### Survey of minimum direct gap, mean nearest-neighbour distance and refractive index across crystals of three elements

Listed below are the minimum direct gap, mean nearest-neighbour distance and refractive index of 6 crystals of three elements, as obtained from calculations at the PBEsol+U level with the unnamed code. Unlike the other columns, the mean atomic mass is not a result of the calculations but is obtained from the formula of each crystal.

\begin{tabular}{lrrrrr}
\hline
crystal & structure & minimum direct gap (eV) & mean nearest-neighbour distance (Å) & mean atomic mass (u) & long-wavelength refractive index \\
\hline
LiScO2 & P6\_3/mmc & 3.78 & 1.85 & 21 & 1.938 \\
LiScO2 & R-3m & 3.84 & 1.85 & 21 & 1.938 \\
CuScO2 & P6\_3/mmc & 3.19 & 1.91 & 35 & 2.294 \\
MgZnSe2 & P3m1 & 1.65 & 2.48 & 62 & 2.429 \\
ScAuO2 & R-3m & 1.79 & 2.05 & 68 & 2.779 \\
ScAuO2 & P6\_3/mmc & 1.90 & 2.05 & 68 & 2.775 \\
\hline
\end{tabular}

On the whole, a higher refractive index is accompanied by a higher mean atomic mass.